Table of net spin moments per atom for crystals that contain manganese

We consider 11 crystals that contain manganese. Their net spin moments per atom were calculated with FLEUR at the LDA (VWN) level and are listed below. Structural relaxation was carried out beforehand, with PBE. Unlike the other columns, the mean atomic mass is not calculated but taken from the formula.

| crystal | mean atomic mass (u) | net moment per atom (μB) |
|---|---|---|
| MnHg (CsCl type) | 127.8 | 0.000 |
| LaMnCu (Imma) | 85.8 | 0.846 |
| MnInNi2 (Heusler) | 71.8 | 1.044 |
| ZrMn2 (cubic Laves) | 67.0 | 0.412 |
| MnSe (rock salt) | 67.0 | 2.240 |
| NbVMn (Imma) | 66.3 | 0.000 |
| CaMnSe2 (I4_1/amd) | 63.2 | 0.000 |
| MnCoSi (Pnma) | 47.3 | 1.071 |
| MnFe2O4 (spinel) | 32.9 | 1.512 |
| CaMnO2 (I4_1/amd) | 31.8 | 0.000 |
| MgMnF4 (Cmmm) | 25.9 | 0.833 |

For this set, the mean atomic mass and the net spin moment per atom appear to be unrelated.